## Results for crystals of two elements: elastic constant C44, Poisson's ratio and Young's modulus

Below are 20 crystals of two elements with their elastic constant C44, Poisson's ratio and Young's modulus, as calculated in VASP 6.6.1 with r2SCAN.

| crystal | structure | C44 (GPa) | Poisson's ratio | Young's modulus (GPa) |
|---|---|---|---|---|
| RuO2 | Pa-3 | 177 | 0.28 | 419 |
| OsSi | P2_13 | 165 | 0.33 | 226 |
| MnCo | CsCl type | 136 | 0.26 | 286 |
| FeSi | CsCl type | 110 | 0.29 | 337 |
| PtP2 | Pa-3 | 105 | 0.22 | 322 |
| Ni3Au | Cu3Au type | 96 | 0.34 | 191 |
| Be2Ge | antifluorite | 87 | 0.23 | 159 |
| Nb3Sb | Pm-3n | 73 | 0.29 | 225 |
| ScP | rock salt | 57 | 0.22 | 171 |
| WO3 | R-3c | 57 | 0.03 | 146 |
| AlAs | Pa-3 | 51 | 0.22 | 122 |
| CdAu | WC type | 42 | 0.40 | 51 |
| SiSn | P3m1 | 33 | 0.23 | 103 |
| NiAu3 | Cu3Au type | 32 | 0.44 | 60 |
| La3Pb | Cu3Au type | 26 | 0.29 | 54 |
| TaAs | rock salt | 21 | 0.35 | 149 |
| SrHg2 | P6/mmm | 13 | 0.31 | 41 |
| AgI | rock salt | 11 | 0.36 | 32 |
| BaCl2 | fluorite | 11 | 0.32 | 34 |
| SrBr2 | fluorite | 6 | 0.34 | 30 |

- In terms of Young's modulus, SrBr2 sits at the low end with 30 GPa and RuO2 at the high end with 419 GPa.
- On the whole, the Young's modulus and the elastic constant C44 go up together: a higher Young's modulus tends to come with a higher elastic constant C44.
- The trend breaks for TaAs and CdAu. TaAs has a Young's modulus of 149 GPa and CdAu one of 51 GPa, yet the elastic constant C44 is 21 GPa for TaAs and 42 GPa for CdAu, so lower for TaAs.
- With a Young's modulus of 226 GPa for OsSi and 225 GPa for Nb3Sb, the two are almost equal there, yet the elastic constant C44 is 165 GPa against 73 GPa.